**Calculated volume per atom, formation energy and density of crystals of space group P-31m that contain lead**

The table below gives the volume per atom, formation energy and density of 14 crystals of space group P-31m that contain lead, as calculated with PBEsol in VASP 6.6.1. The mean atomic mass is listed for reference. It follows from the formula and is not a result of the calculations.

| crystal | volume per atom (Å³) | mean atomic mass (u) | formation energy (eV/atom) | density (g/cm³) |
|---|---|---|---|---|
| PbAs2O6 | 12.784 | 50.3 | −1.3848 | 6.538 |
| CaPbSb4O12 | 14.052 | 51.5 | −1.7609 | 6.081 |
| Nb2PbO6 | 14.258 | 54.3 | −2.4693 | 6.328 |
| LiAlPb2O6 | 11.380 | 54.4 | −1.4615 | 7.942 |
| LiScPb2O6 | 12.643 | 56.2 | −1.6812 | 7.385 |
| LiGaPb2O6 | 11.845 | 58.7 | −1.1962 | 8.230 |
| PbSb2O6 | 14.692 | 60.7 | −1.5175 | 6.866 |
| LiInPb2O6 | 13.067 | 63.2 | −1.1880 | 8.033 |
| Ta2PbO6 | 14.399 | 73.9 | −2.5847 | 8.522 |
| CdPb2Cl6 | 28.331 | 82.2 | −1.1026 | 4.816 |
| Zr10AlGaPb6 | 21.598 | 125.1 | −0.4607 | 9.620 |
| Zr10AlSnPb6 | 22.014 | 127.8 | −0.4400 | 9.643 |
| Zr10ZnCdPb6 | 21.759 | 129.6 | −0.3702 | 9.893 |
| Zr10Pb7 | 22.934 | 139.0 | −0.3448 | 10.063 |

The highest density in the table is found for Zr10Pb7 (10.063 g/cm³), and the lowest for CdPb2Cl6 (4.816 g/cm³). The mean atomic mass and the density broadly rise together: the crystals with a higher mean atomic mass mostly have a higher density. Against this tendency, CdPb2Cl6 has a higher mean atomic mass than LiAlPb2O6 (82.2 u against 54.4 u) and still a lower density (4.816 g/cm³ against 7.942 g/cm³). The atoms of CdPb2Cl6 occupy more room than those of LiAlPb2O6 (28.331 Å³ against 11.380 Å³ per atom). As density is the mean atomic mass over the volume per atom, this is why CdPb2Cl6 is the less dense crystal even though its atoms are heavier. Averaged over the 4 crystals that contain zirconium, the density comes to 9.805 g/cm³. The other crystals give a mean of 7.074 g/cm³. When one element is exchanged for heavier members of the same group, as in LiAlPb2O6 7.942 g/cm³, LiGaPb2O6 8.230 g/cm³, LiInPb2O6 8.033 g/cm³, the density does not rise or fall throughout.